**Table of density, bulk modulus, mean nearest-neighbour distance and minimum optical phonon frequency for crystals of space group Imma**

We calculated the density, bulk modulus, mean nearest-neighbour distance and minimum optical phonon frequency of 11 crystals of space group Imma with PET-OMat-S. The calculations were run in UPET 0.3.1, and the results are collected in the table below.

```
crystal,density (g/cm³),bulk modulus (GPa),mean nearest-neighbour distance (Å),min. optical phonon at Γ (cm⁻¹)
ZnSnH6,2.65,24,1.8281,-78.1
ZnSiH6,1.71,25,1.6195,56.6
ZnGeH6,2.33,27,1.6868,-331.4
CaTi2S4,2.92,72,2.4152,61.5
MgFePd,6.49,102,2.6359,83.5
NaMnFeO4,4.04,120,1.9961,148.3
ScVW,8.72,123,2.7917,72.2
ScMnCo,6.37,134,2.5175,130.3
ZrFePd,8.63,136,2.6900,43.4
TiMoN,7.19,237,2.0578,128.4
FePdB2,8.27,242,2.0009,94.9
```

Of the crystals listed, FePdB2 has the highest bulk modulus, at 242 GPa, and ZnSnH6 has the lowest bulk modulus, at 24 GPa. Broadly, the density follows the bulk modulus: a higher bulk modulus mostly goes with a higher density.

TiMoN and ScVW show an exception. The bulk modulus is higher for TiMoN (237 GPa, against 123 GPa for ScVW), yet the density of TiMoN is lower: 7.19 g/cm³ against 8.72 g/cm³. Consider ZnSiH6 25 GPa, ZnGeH6 27 GPa, ZnSnH6 24 GPa. One element moves down its group while the rest stay the same, yet the bulk modulus goes up at some steps and down at others. Of the crystals listed, 3 contain hydrogen. Their mean bulk modulus is 25 GPa, while that of the others is 146 GPa. Where the table below lists a negative phonon frequency, read it as an imaginary frequency. The structure in that row is therefore not stable in this form.